### Calculated density, formation energy, mean nearest-neighbour distance and effective hole mass of crystals of four elements

For 11 crystals of four elements, the table lists density, formation energy, mean nearest-neighbour distance and effective hole mass. These are calculated values, obtained with LDA in GPAW 26.7.0.

| crystal | structure | density (g/cm³) | formation energy (eV/atom) | mean nearest-neighbour distance (Å) | hole mass (mₑ) |
|---|---|---|---|---|---|
| TiGeSn2O8 | Cmm2 | 6.3 | -2.3437 | 1.931 | 1.47 |
| Mg4ZnCdO6 | P-3m1 | 5.3 | -2.4847 | 2.106 | 1.26 |
| Ga4TeSe2S | P3m1 | 5.2 | -0.4985 | 2.439 | 0.28 |
| Ga4TeSe2S | Cm | 5.1 | -0.5079 | 2.427 | 0.21 |
| Al4GaIn3As8 | Amm2 | 4.8 | -0.3432 | 2.470 | 0.13 |
| Ba2ZrSi2O8 | P4bm | 4.8 | -3.3653 | 1.816 | 2.62 |
| AlInAsP | R3m | 4.4 | -0.3426 | 2.450 | 0.16 |
| Al3GaSbAs3 | R3m | 4.3 | -0.3332 | 2.473 | 0.17 |
| KTlTeCl6 | R-3m | 4.2 | -1.2070 | 2.712 | 1.96 |
| SiGeSe2S2 | C2 | 3.9 | -0.4311 | 2.195 | 0.51 |
| MgSi2GeO6 | R3 | 3.7 | -2.6155 | 1.802 | 1.17 |

The effective hole mass ranges from 0.13 mₑ for Al4GaIn3As8 up to 2.62 mₑ for Ba2ZrSi2O8. In most cases a larger effective hole mass goes with a lower formation energy, although there are exceptions. KTlTeCl6 goes against this: its effective hole mass is larger than that of MgSi2GeO6 (1.96 mₑ against 1.17 mₑ), yet its formation energy is higher (-1.2070 eV/atom against -2.6155 eV/atom). If you take the 4 crystals that contain oxygen, their mean effective hole mass comes to 1.63 mₑ, against 0.49 mₑ for the remainder. It is worth keeping in mind that some of these crystals exist only on paper, and calculations of this sort don't reveal which can be made.